This entry recorded the electron affinity and net spin moment per atom of 7 films with (11-20) faces that contain selenium. All values were calculated at the PBEsol level with VASP.

| crystal | crystal structure | film | electron affinity (eV) | net moment per atom (μB) |
|---|---|---|---|---|
| Gd2SeO2(11-20) | P-3m1 | 3.9 Å | 2.8 | 2.800 |
| NaGdSeS(11-20) | R3m | 4.1 Å | 3.4 | 1.750 |
| MnCdTeSe(11-20) | R3m | 8.7 Å | 4.5 | 1.250 |
| MnHgSeS(11-20) | P3m1 | 6.2 Å | 4.7 | 1.250 |
| MnHgTeSe(11-20) | P3m1 | 6.6 Å | 4.6 | 1.249 |
| CrCdSe2(11-20) | R3m | 4.2 Å | 4.1 | 1.000 |
| CrAgTeSe(11-20) | R3m | 4.3 Å | 5.2 | 0.750 |

A larger net spin moment per atom mostly went together with a smaller electron affinity. Compared with CrCdSe2(11-20), MnHgSeS(11-20) had a larger net spin moment per atom, 1.250 μB against 1.000 μB, but a larger electron affinity, 4.7 eV against 4.1 eV, contrary to the tendency.